# Ionisation energy, band gap and electron affinity for films that contain magnesium

The data cover 17 films that contain magnesium. Their ionisation energy, band gap and electron affinity were computed in VASP at the PBEsol level.

```
crystal            crystal structure                     film  ionisation energy (eV)  band gap (eV)  electron affinity (eV)
MgZn2N2(10-11)                 P-3m1                   12.8 Å                   4.014            0.3                     3.7
MgGeN2(11-20)                   R-3m                    8.9 Å                   4.419            0.6                     3.8
MgZn2O3(110)                       –   9 Å, Mg at the surface                   4.321            0.8                     3.5
SrMgSe2(110)                  P4/mmm                   11.8 Å                   4.523            1.1                     3.4
MgHgTe2(11-20)                   R3m                    9.2 Å                   5.384            1.3                     4.1
MgCd4Te3Se2(100)               I-4m2                    6.7 Å                   5.242            1.3                     3.9
MgZnO2(010)                   Pmc2_1                   16.8 Å                   5.188            1.6                     3.6
MgCd2HgSe4(010)                   Cm                    4.3 Å                   5.800            1.9                     3.9
Mg2Cd2HgS5(11-20)                R3m                    4.1 Å                   6.011            2.2                     3.8
Mg3ZnO4(110)                  P4/mmm                   10.6 Å                   4.797            2.4                     2.4
Mg2Zn2SeS3(11-20)               P3m1                    3.9 Å                   6.288            2.9                     3.4
MgTe(11-20)                 wurtzite                    4.6 Å                   6.034            3.0                     3.1
Mg5ZnO6(100)                       –  13 Å, Mg at the surface                   5.058            3.2                     1.9
Mg2OsH6(111)                   Fm-3m                   15.3 Å                   5.201            3.2                     2.0
Mg3Br4F2(100)                 I4/mmm                   15.4 Å                   7.363            3.5                     3.9
MgSiO3(100)                     Pnma                    9.9 Å                   6.368            3.5                     2.9
Mg3H2Cl4(100)                      –   7 Å, Cl at the surface                   7.362            4.4                     3.0
```

The highest ionisation energy in the table belongs to Mg3Br4F2(100), at 7.363 eV. The lowest belongs to MgZn2N2(10-11), at 4.014 eV. The band gap and the ionisation energy tend to rise together. Where the band gap is larger, the ionisation energy is mostly higher too. Mg5ZnO6(100) and MgCd2HgSe4(010) go against this tendency. Mg5ZnO6(100) has the larger band gap of the two (3.2 eV against 1.9 eV). Yet its ionisation energy is lower (5.058 eV against 5.800 eV). Mg3ZnO4(110) and MgHgTe2(11-20) form one more exception. With 2.4 eV, Mg3ZnO4(110) has a larger band gap than MgHgTe2(11-20) with 1.3 eV. Even so, Mg3ZnO4(110) has a lower ionisation energy, at 4.797 eV against 5.384 eV.